# Calculated Grüneisen parameter, transverse speed of sound, elastic constant C13 and Young's modulus of crystals of three elements

UPET calculations at the PET-OMAD-S level gave the Grüneisen parameter, transverse speed of sound, elastic constant C13 and Young's modulus of 10 crystals of three elements shown in the table.

| crystal | Grüneisen parameter at 300 K | transverse speed of sound (km/s) | C13 (GPa) | Young's modulus (GPa) |
|---|---|---|---|---|
| ZnHgSe2 (R3m) | 0.4 | 1.7 | 37.94 | 52.7 |
| InPt5P (P4/mmm) | 2.5 | 1.9 | 165.06 | 168.3 |
| AlIn2As3 (I-4m2) | 0.7 | 2.3 | 45.61 | 71.0 |
| MgCdSe2 (R-3m) | 1.9 | 2.4 | 45.83 | 86.0 |
| BaRh2P2 (I4/mmm) | 1.1 | 2.7 | 48.02 | 124.8 |
| ZnNiCu2 (P4/mmm) | 2.0 | 2.7 | 130.13 | 171.8 |
| CaNi2P2 (I4/mmm) | 1.8 | 3.8 | 76.72 | 187.1 |
| YPO4 (I4_1/amd) | 0.8 | 3.9 | 94.14 | 170.1 |
| AlGa2N3 (I-4m2) | 0.8 | 4.5 | 143.87 | 262.2 |
| TiBeSi (P6_3/mmc) | 1.0 | 4.6 | 111.44 | 199.4 |

With 165.06 GPa, InPt5P has the highest elastic constant C13 in the table, while ZnHgSe2 has the lowest, 37.94 GPa. For most crystals in the table, a higher Young's modulus corresponds to a higher elastic constant C13. This does not hold for CaNi2P2 and InPt5P: CaNi2P2 has the higher Young's modulus of the two, 187.1 GPa compared with 168.3 GPa, while its elastic constant C13 of 76.72 GPa is lower than the 165.06 GPa of InPt5P. Although InPt5P and YPO4 are close in Young's modulus, at 168.3 GPa and 170.1 GPa, their elastic constant C13 values of 165.06 GPa and 94.14 GPa are clearly different.